The formation energy, mean nearest-neighbour distance and density of 15 crystals that contain boron were determined by rSCAN calculations in VASP and are presented below.

| crystal | formation energy (eV/atom) | mean nearest-neighbour distance (Å) | density (g/cm³) |
|---|---|---|---|
| AlBSbAs (R3m) | 0.28 | 2.33 | 4.6 |
| TaGe2B (P3m1) | 0.28 | 2.27 | 8.2 |
| B6Sb3AsP2 (P31m) | 0.13 | 2.05 | 5.2 |
| InB3P4 (P-43m) | 0.00 | 2.10 | 3.8 |
| ScBN2 (P4/mmm) | -0.03 | 2.10 | 3.7 |
| In3BP4 (P-43m) | -0.17 | 2.24 | 4.6 |
| ZrB12 (Fm-3m) | -0.24 | 1.76 | 3.7 |
| InB3N4 (P-43m) | -0.31 | 1.71 | 5.3 |
| AlBP2 (P-4m2) | -0.35 | 2.12 | 2.6 |
| TaMo2B6 (R-3m) | -0.43 | 1.95 | 9.1 |
| BNO4 (I-4) | -0.82 | 1.39 | 3.1 |
| AlBN2 (P-4m2) | -1.19 | 1.69 | 3.4 |
| BSbO4 (I-4) | -1.80 | 1.54 | 4.2 |
| BAsO4 (I-4) | -1.86 | 1.50 | 3.6 |
| BPO4 (I-4) | -2.55 | 1.47 | 2.8 |

The series BNO4 -0.82 eV/atom, BPO4 -2.55 eV/atom, BAsO4 -1.86 eV/atom, BSbO4 -1.80 eV/atom, which differs only in one element of the same group, shows no uniform trend in formation energy. In general, the formation energy is higher where the mean nearest-neighbour distance is larger, although the relation is not strict. This tendency is not without exceptions. Although In3BP4 has the larger mean nearest-neighbour distance (2.24 Å against 2.05 Å for B6Sb3AsP2), its formation energy of -0.17 eV/atom is lower than that of B6Sb3AsP2, 0.13 eV/atom. For the 4 entries that contain oxygen, the mean formation energy amounts to -1.76 eV/atom, as against -0.18 eV/atom for the rest.